Calculated elastic constant C44 and minimum optical phonon frequency of crystals that contain tungsten

We calculate the elastic constant C44 and minimum optical phonon frequency of 14 crystals that contain tungsten with EAM, using LAMMPS 22 Jul 2025, and collect the results in the table below.

```
crystal  structure  C44 (GPa)  min. optical phonon at Γ (cm⁻¹)
FeW3         Fm-3m        141                              189
WMo2        I4/mmm        126                              163
TaNiWMo      F-43m        104                              161
AlCuWMo      F-43m         62                              159
WMo8        I4/mmm        118                              120
TiTaW2        P4mm        122                              117
TaW7          Pm-3        109                              107
TaCo2W2     I4/mmm         97                              103
TiCuW       P4/nmm         91                              100
TaW3      P4_2/mmc         88                               99
Ta2W2Mo       I4mm        118                               94
Ta8W        I4/mmm         90                               68
Ta2Co9W        R3m         51                               66
TaAl10W       P312         14                               36
```

In most cases a higher minimum optical phonon frequency comes with a higher elastic constant C44. AlCuWMo departs from this tendency. Its minimum optical phonon frequency is higher than that of Ta2W2Mo (159 cm⁻¹ against 94 cm⁻¹), but its elastic constant C44 is lower (62 GPa against 118 GPa). The elastic constant C44 is highest for FeW3, at 141 GPa, and lowest for TaAl10W, at 14 GPa.